**Lattice parameter a and density across crystals of space group P6_3/mmc that contain manganese**

We calculated lattice parameter a and density for 8 crystals of space group P6_3/mmc that contain manganese with SevenNet-0, using SevenNet. The table gives the results. The mean atomic mass column follows directly from each formula and was not calculated.

| crystal | a (Å) | density (g/cm³) | mean atomic mass (u) |
|---|---|---|---|
| HfMn2 | 4.9075 | 11.293 | 96 |
| Mn2Mo | 4.6904 | 9.209 | 69 |
| MnCoSn | 4.3753 | 8.740 | 78 |
| Mn3Ge | 5.1616 | 8.151 | 59 |
| ZrMn2 | 4.9165 | 7.700 | 67 |
| TiMn2 | 4.7446 | 6.887 | 53 |
| YMnO3 | 3.6324 | 4.881 | 38 |
| MnHI | 4.9264 | 3.937 | 61 |

There is no evident relation between the lattice parameter a and the density among the crystals listed. Of the crystals listed, Mn3Ge has the largest lattice parameter a (5.1616 Å) and YMnO3 the smallest lattice parameter a (3.6324 Å). The series TiMn2 4.7446 Å, ZrMn2 4.9165 Å, HfMn2 4.9075 Å varies one element down a group, and the lattice parameter a rises at some steps and falls at others.